Using VASP and PBE, the effective electron mass, longitudinal speed of sound and elastic constant C11 were calculated for 7 crystals that contain bromine. The results are tabulated below.

| crystal | electron mass (mₑ) | longitudinal speed of sound (km/s) | C11 (GPa) |
|---|---|---|---|
| Na4BrCl3 (I4/mmm) | 0.38 | 4.14 | 46.0 |
| Rb2PtBr6 (Fm-3m) | 0.57 | 1.93 | 15.2 |
| CuAgBr2 (P3m1) | 0.14 | 2.87 | 39.4 |
| Mg2PBr (P3m1) | 0.21 | 5.05 | 91.9 |
| LiBr (rock salt) | 0.35 | 3.71 | 42.6 |
| CsCaIBr2 (P4/mmm) | 0.32 | 2.88 | 39.6 |
| Li4BrCl3 (R-3m) | 0.45 | 4.74 | 58.2 |

The elastic constants C11 and effective electron masses listed here do not follow each other in any evident way. CuAgBr2 and CsCaIBr2 have nearly the same elastic constant C11 (39.4 GPa and 39.6 GPa) but clearly different effective electron masses (0.14 mₑ and 0.32 mₑ).